### Calculated band gap and electron affinity for sheets that contain selenium

I calculated the band gap and electron affinity of 10 sheets that contain selenium with PBE, using GPAW 26.7.0, and the table lists the results. The structures used here had been relaxed beforehand with PBE+D3(BJ), not with the method of the calculations themselves.

```json
[
  {"crystal": "BiSbSe2I2", "form": "single layer", "band gap (eV)": 1.515, "electron affinity (eV)": 4.47},
  {"crystal": "Sc2CdSe4", "form": "parallel, Se over Sc", "band gap (eV)": 1.323, "electron affinity (eV)": 4.12},
  {"crystal": "WSe2", "form": "2 layers", "band gap (eV)": 1.267, "electron affinity (eV)": 3.67},
  {"crystal": "MoSe2", "form": "3 layers", "band gap (eV)": 0.919, "electron affinity (eV)": 4.05},
  {"crystal": "PtSnSe4", "form": "single layer", "band gap (eV)": 0.887, "electron affinity (eV)": 4.51},
  {"crystal": "BiSbSe3", "form": "single layer", "band gap (eV)": 0.716, "electron affinity (eV)": 4.94},
  {"crystal": "BiSbTeSe2", "form": "2 layers", "band gap (eV)": 0.557, "electron affinity (eV)": 4.73},
  {"crystal": "Bi2Te2Se", "form": "2 layers", "band gap (eV)": 0.481, "electron affinity (eV)": 4.57},
  {"crystal": "Hf3TiSe7S", "form": "single layer", "band gap (eV)": 0.377, "electron affinity (eV)": 5.17},
  {"crystal": "HfPt3Se8", "form": "2 layers", "band gap (eV)": 0.314, "electron affinity (eV)": 4.71}
]
```

A larger band gap mostly goes with a smaller electron affinity in this table. BiSbSe2I2 has a larger band gap than WSe2 (1.515 eV against 1.267 eV), yet its electron affinity is larger: 4.47 eV against 3.67 eV.

BiSbSe3 and Bi2Te2Se depart from the tendency as well. Although BiSbSe3 has the larger band gap of the two (0.716 eV versus 0.481 eV), its electron affinity (4.94 eV) is larger than that of Bi2Te2Se (4.57 eV). Of the crystals listed, BiSbSe2I2 has the largest band gap, 1.515 eV, and HfPt3Se8 the smallest, 0.314 eV.